The Young's modulus, band gap and density of crystals that contain oxygen

I ran PBE calculations in SIESTA for 10 crystals that contain oxygen, and the table gives the Young's modulus, band gap and density that came out of them. The column for mean atomic mass needs no calculation. It follows from the formula of each crystal.

<table>
<tr><th>crystal</th><th>Young's modulus (GPa)</th><th>mean atomic mass (u)</th><th>band gap (eV)</th><th>density (g/cm³)</th></tr>
<tr><td>RbNaH2O2 (Pm)</td><td>16</td><td>23.75</td><td>2.495</td><td>2.313</td></tr>
<tr><td>K5NaAu2O2 (I4/mmm)</td><td>35</td><td>64.44</td><td>0.649</td><td>3.849</td></tr>
<tr><td>K2MgO2 (Immm)</td><td>40</td><td>26.90</td><td>1.125</td><td>2.368</td></tr>
<tr><td>CuO (zinc blende)</td><td>42</td><td>39.77</td><td>0.000</td><td>5.638</td></tr>
<tr><td>MgZnO2 (Pmm2)</td><td>111</td><td>30.42</td><td>1.631</td><td>4.074</td></tr>
<tr><td>HfZn4SnO8 (F-43m)</td><td>128</td><td>49.05</td><td>0.950</td><td>6.769</td></tr>
<tr><td>MgRh2O4 (spinel)</td><td>134</td><td>42.02</td><td>1.057</td><td>6.020</td></tr>
<tr><td>Na2MoSnO6 (R-3)</td><td>135</td><td>35.66</td><td>1.879</td><td>4.834</td></tr>
<tr><td>Ba2YNbO6 (Fm-3m)</td><td>200</td><td>55.25</td><td>2.889</td><td>5.935</td></tr>
<tr><td>Ba2ScNbO6 (Fm-3m)</td><td>227</td><td>50.85</td><td>2.608</td><td>5.908</td></tr>
</table>

Crystals with a higher Young's modulus mostly have a higher density as well. Compare Ba2ScNbO6 with HfZn4SnO8. Although Ba2ScNbO6 has the higher Young's modulus, 227 GPa against 128 GPa, its density of 5.908 g/cm³ is lower than that of HfZn4SnO8, 6.769 g/cm³. Of all the crystals here, Ba2ScNbO6 has the highest Young's modulus (227 GPa), while RbNaH2O2 has the lowest (16 GPa). Of the crystals in the table, 3 contain sodium. Their mean Young's modulus is 62 GPa, while the others average 126 GPa.

Measured band gaps are usually larger than those calculated with PBE. These calculations cannot tell us whether every one of these crystals can actually be made. Some are known only on paper.